### Formation energy, mean nearest-neighbour distance and density calculated for crystals that contain phosphorus

The table lists the formation energy, mean nearest-neighbour distance and density of 12 crystals that contain phosphorus, calculated with PBEsol in Quantum ESPRESSO 7.5. Unlike the other columns, the mean atomic mass requires no calculation beyond the formula.

| crystal | structure | formation energy (eV/atom) | mean nearest-neighbour distance (Å) | mean atomic mass (u) | density (g/cm³) |
|---|---|---|---|---|---|
| RuMoP | P-62m | -0.30 | 2.404 | 76.0 | 9.42 |
| BPS2O2 | C2 | -1.22 | 1.647 | 23.0 | 2.55 |
| La4MgP4O | P-43m | -1.54 | 2.401 | 72.0 | 5.01 |
| Ga5InSbAs2P3 | Pm | -0.27 | 2.408 | 69.0 | 4.97 |
| Nb6P5C | P2/m | -0.70 | 2.370 | 60.4 | 6.63 |
| AsP2N5 | Cm | -0.05 | 1.694 | 25.9 | 4.22 |
| ZnAlPS | R3m | -0.71 | 2.314 | 38.8 | 3.26 |
| Y2AsPS8 | I-4m2 | -0.91 | 2.228 | 45.0 | 3.18 |
| CuP2HO6 | R32 | -1.09 | 1.700 | 22.2 | 5.02 |
| Cu3P2 | P4_2/nmc | 0.01 | 2.269 | 50.5 | 5.72 |
| Mg2CdAsP | Pmm2 | -0.37 | 2.640 | 53.4 | 4.36 |
| AlGa3As2P2 | P3m1 | -0.39 | 2.392 | 56.0 | 4.34 |

In this set, BPS2O2 has the smallest mean nearest-neighbour distance, 1.647 Å, and Mg2CdAsP the largest, 2.640 Å. Crystals with a larger mean nearest-neighbour distance mostly have a higher mean atomic mass as well. Mg2CdAsP does not follow this tendency: its mean nearest-neighbour distance is larger than that of La4MgP4O (2.640 Å compared with 2.401 Å), yet its mean atomic mass is lower (53.4 u compared with 72.0 u).